Calculated values of density of states near the Fermi level, distance to the site's neighbours and change in volume per atom across point defects in crystals that contain titanium

We report the density of states near the Fermi level, distance to the site's neighbours and change in volume per atom of 13 point defects in crystals that contain titanium. Every value results from a calculation with r2SCAN in the unnamed plane-wave code.

| crystal | crystal structure | defect | DOS within 0.4 eV of the Fermi level (states/eV per atom) | mean distance to neighbours (Å) | change in volume (%) |
|---|---|---|---|---|---|
| HfTi2VO8 | Cmm2 | Bi-doped, cell of 24 atoms | 0.06 | 2.29 | 10.6 |
| Hf2Ti4C3N3 | Cm | 12.5% Fe | 0.28 | 2.16 | -1.2 |
| ZrHfTi2Si8 | Cm | 12.5% Ta | 0.29 | 2.70 | 0.1 |
| TiSi2 | Fddd | As-doped, cell of 36 atoms | 0.33 | 2.70 | 0.5 |
| TiS | WC type | Sn-doped, cell of 36 atoms | 0.33 | 2.65 | 2.6 |
| TiIrO4 | Cmmm | Al-doped, cell of 24 atoms | 0.34 | 1.91 | -2.3 |
| HfTi2NbN4 | C2/m | 16.7% Zr | 0.38 | 2.23 | 0.1 |
| Ti4O5 | I4/m | W-doped, cell of 36 atoms | 0.43 | 2.12 | 0.6 |
| TiAl2 | I4_1/amd | Ta-doped, cell of 24 atoms | 0.43 | 2.83 | 0.1 |
| TiPt3Si4 | Pm | Ga-doped, cell of 32 atoms | 0.43 | 2.66 | 0.5 |
| Ti3IrSi4 | Pm | 6.25% Bi | 0.53 | 2.90 | 4.1 |
| Ti2Sn | P6_3/mmc | 25% Sb | 0.91 | 2.92 | -0.1 |
| TiCo2 | cubic Laves | Cu-doped, cell of 24 atoms | 1.31 | 2.35 | 0.7 |

No systematic connection between distance to the site's neighbours and change in volume per atom appears in these data. Bi-doped HfTi2VO8 has the largest change in volume per atom in the table (10.6 %), and Al-doped TiIrO4 has the smallest change in volume per atom (-2.3 %).